Data set of films with (001) faces: work function and density of states near the Fermi level

This table lists the work function and density of states near the Fermi level of 6 films with (001) faces. All values were calculated with PBEsol in VASP 6.6.1.

| crystal | crystal structure | film | work function (eV) | DOS within 0.2 eV of the Fermi level (states/eV per atom) |
|---|---|---|---|---|
| La(001) | fcc | 10.2 Å | 2.795 | 2.0 |
| In3Sn2(001) | – | 11 Å, Sn at the surface | 4.158 | 0.5 |
| CoNiSiGe(001) | – | 9 Å, Co at the surface | 4.534 | 0.5 |
| WMo(001) | Imma | 8.9 Å | 4.815 | 0.9 |
| NbS2(001) | rutile | 9.9 Å | 4.924 | 0.4 |
| Pd(001) | fcc | 5.8 Å | 5.251 | 2.2 |

The largest work function here is that of Pd(001), 5.251 eV, and the smallest is that of La(001), 2.795 eV. In this table the density of states near the Fermi level and the work function show no clear relation.